## Calculated Fermi velocity and density of states near the Fermi level of crystals of space group P4/mmm

This table gives calculated values of the Fermi velocity and density of states near the Fermi level for 13 crystals of space group P4/mmm. The calculations used r2SCAN as implemented in VASP. Structural relaxation was done beforehand with PBEsol, a different method from that of the calculations themselves. The mean atomic mass in the table is not a result of the calculations but follows directly from the chemical formula.

```
crystal  mean atomic mass (u)  mean Fermi velocity (×10⁵ m/s)  DOS within 0.2 eV of the Fermi level (states/eV per atom)
HgPbS2                    118                            7.49                                                        0.2
AgSn                      113                           12.47                                                        0.3
InAg                      111                           12.44                                                        0.3
TiRu2W                    108                            4.81                                                        0.7
TaMoC2                     75                            7.25                                                        0.4
Cu3Ru                      73                            4.41                                                        0.8
VWN2                       66                            4.10                                                        0.6
HfCrN2                     65                            6.40                                                        0.3
Zr2CO                      53                            7.78                                                        0.3
CdCuO2                     52                            6.50                                                        0.2
Ga2PN                      46                            5.71                                                        0.4
VMoN2                      44                            4.22                                                        0.7
VCrN2                      33                            2.66                                                        0.9
```

- There is a tendency for the Fermi velocity to be lower where the density of states near the Fermi level is higher.
- The trend does not hold everywhere. Compared with HgPbS2, AgSn has a higher density of states near the Fermi level (0.3 states/eV per atom against 0.2 states/eV per atom), but its Fermi velocity is higher (12.47 ×10⁵ m/s against 7.49 ×10⁵ m/s).
- No steady trend in Fermi velocity appears in VCrN2 2.66 ×10⁵ m/s, VMoN2 4.22 ×10⁵ m/s, VWN2 4.10 ×10⁵ m/s, even though only one element moves down its group.
- Of the crystals in the table, AgSn has the highest Fermi velocity at 12.47 ×10⁵ m/s, and VCrN2 has the lowest, at 2.66 ×10⁵ m/s.
- A mean Fermi velocity of 3.66 ×10⁵ m/s is found for the 3 crystals that contain vanadium, against 7.53 ×10⁵ m/s for all other entries.